**Calculated Debye temperature, minimum optical phonon frequency and minimum direct gap for crystals that contain nitrogen**

The table below lists the Debye temperature, minimum optical phonon frequency and minimum direct gap of 10 crystals that contain nitrogen, which I calculated with LDA in CP2K 2026.2.

```
crystal,elastic Debye temperature (K),min. optical phonon at Γ (cm⁻¹),minimum direct gap (eV)
Al4P3N (P-43m),612,153.21,0.559
Al3P2N (I-4m2),615,127.23,0.854
InBN2 (P-4m2),669,253.37,0.933
ScInN2 (P4/mmm),635,148.18,0.988
ZnSiN2 (P3m1),691,169.57,1.232
Al2PN (P-4m2),664,115.67,1.677
Sc2AlN3 (P-3m1),933,190.79,1.688
ScAl3N4 (Pm-3m),1103,259.79,1.873
ScNO4 (I4_1/amd),709,33.68,3.438
GaBN2 (R3m),838,264.11,3.497
```

In general, a larger minimum direct gap goes with a higher Debye temperature in this set, with some exceptions. I find that ScNO4 and Sc2AlN3 break the tendency. ScNO4 has the larger minimum direct gap (3.438 eV to 1.688 eV), while its Debye temperature, 709 K, is lower than that of Sc2AlN3, 933 K. GaBN2 and ScAl3N4 do not follow the tendency either. With 3.497 eV against 1.873 eV, GaBN2 has the larger minimum direct gap, but its Debye temperature is lower, at 838 K compared with 1103 K for ScAl3N4. With values of 1.677 eV and 1.688 eV, Al2PN and Sc2AlN3 are almost equal in minimum direct gap, yet their Debye temperature differs clearly: 664 K against 933 K. ScAl3N4 has the highest Debye temperature in the table, at 1103 K, and Al4P3N the lowest Debye temperature, at 612 K. The 3 crystals that contain phosphorus have a mean Debye temperature of 630 K. For the others the mean is 797 K.